Calculated density and volume per atom for crystals of space group Pm

Density and volume per atom of 21 crystals of space group Pm, from EAM calculations in LAMMPS. Mean atomic mass follows from the formula, not from the calculations.

| crystal | mean atomic mass (u) | density (g/cm³) | volume per atom (Å³) |
|---|---|---|---|
| AlNi2Cu3 | 55.83 | 7.566 | 12.3 |
| Fe3CoNi4 | 57.66 | 8.537 | 11.2 |
| Fe3Ni5 | 57.62 | 8.573 | 11.2 |
| Co3NiCu4 | 61.21 | 8.905 | 11.4 |
| CoNi5Cu2 | 59.94 | 8.938 | 11.1 |
| Fe3Co2Ni6Pd | 62.00 | 8.952 | 11.5 |
| Co5Cu2Ag | 66.20 | 9.032 | 12.2 |
| Co9CuAg2 | 67.47 | 9.108 | 12.3 |
| CoNiCu4Ag2 | 73.44 | 9.167 | 13.3 |
| NiCu8Ag6Pt | 88.09 | 10.331 | 14.2 |
| FeCo2NiPd4 | 82.26 | 10.342 | 13.2 |
| Fe3Pd5 | 87.45 | 10.601 | 13.7 |
| TaCo3Ni3Mo | 78.72 | 10.804 | 12.1 |
| TaWMo6 | 117.56 | 12.263 | 15.9 |
| Co2Pd5Pt | 105.63 | 12.627 | 13.9 |
| Fe5Ni4Pt3 | 91.60 | 13.034 | 11.7 |
| Co10NiPt5 | 101.46 | 14.096 | 12.0 |
| Ag5Pt3 | 140.57 | 14.624 | 16.0 |
| AgAu | 152.42 | 15.039 | 16.8 |
| Ta3W4Mo | 171.77 | 16.864 | 16.9 |
| Fe3Pt5 | 142.87 | 17.666 | 13.4 |

- On the whole, the higher the mean atomic mass, the larger the volume per atom.
- An exception is Co10NiPt5: its mean atomic mass is higher than that of CoNiCu4Ag2 (101.46 u against 73.44 u), yet its volume per atom is smaller (12.0 Å³ against 13.3 Å³).
- Fe3Ni5 11.2 Å³, Fe3Pd5 13.7 Å³, Fe3Pt5 13.4 Å³: only one element changes, down a group, and volume per atom does not move one way only.